We look at the mean nearest-neighbour distance, Fermi velocity and minimum optical phonon frequency of 11 crystals of space group I4/mmm. The numbers are calculated, not measured. The method is PBEsol, and the program is VASP.

\begin{tabular}{lrrr}
\hline
crystal & mean nearest-neighbour distance (Å) & mean Fermi velocity (×10⁵ m/s) & min. optical phonon at Γ (cm⁻¹) \\
\hline
MgIn2 & 3.15 & 11.029 & 57 \\
Li3Zn & 2.79 & 8.225 & 171 \\
In2Se & 3.11 & 5.686 & 67 \\
CaCu2 & 2.61 & 5.648 & 133 \\
ScZn2 & 2.71 & 4.406 & 148 \\
NbNi3 & 2.54 & 4.064 & 182 \\
ZrTa2 & 2.84 & 3.705 & 139 \\
Ga3W & 2.68 & 3.550 & 107 \\
V2Sn & 2.62 & 3.270 & 180 \\
V2Ga & 2.55 & 2.692 & 217 \\
Cr2Ga & 2.44 & 2.675 & 210 \\
\hline
\end{tabular}

Look at the minimum optical phonon frequency and the mean nearest-neighbour distance side by side. Where the minimum optical phonon frequency is higher, the mean nearest-neighbour distance is mostly smaller. One exception is Li3Zn against CaCu2. Li3Zn has the higher minimum optical phonon frequency (171 cm⁻¹ against 133 cm⁻¹). Yet its mean nearest-neighbour distance is larger: 2.79 Å against 2.61 Å. MgIn2 has the largest mean nearest-neighbour distance here, 3.15 Å. Cr2Ga has the smallest, 2.44 Å.